## A look at the band gaps of crystals of space group P3m1 that contain oxygen

For this comparison I took 6 crystals of space group P3m1 that contain oxygen and calculated their band gaps with TPSS, using Quantum ESPRESSO 7.5. All structures were first relaxed with PBE, and the calculations start from those. The mean atomic mass is not a result of the calculations. I read it off the formula.

```
crystal,band gap (eV),mean atomic mass (u)
MgZn2O3,1.3,33.8
LaAlO3,2.3,42.8
BaSr2Ti3O9,2.4,40.0
Ba2SrTi3O9,2.6,43.3
LaScO3,3.7,46.4
LaYO3,4.2,55.2
```

The band gaps range from 1.3 eV for MgZn2O3 up to 4.2 eV for LaYO3. Crystals with a higher mean atomic mass mostly turn out to have a larger band gap as well.

LaAlO3 and BaSr2Ti3O9 break the pattern. With 42.8 u, LaAlO3 has the higher mean atomic mass (against 40.0 u for BaSr2Ti3O9), while its band gap of 2.3 eV is smaller than the 2.4 eV of BaSr2Ti3O9. Splitting the table in two, I get a mean band gap of 3.4 eV for the 3 crystals that contain lanthanum and of 2.1 eV for the rest.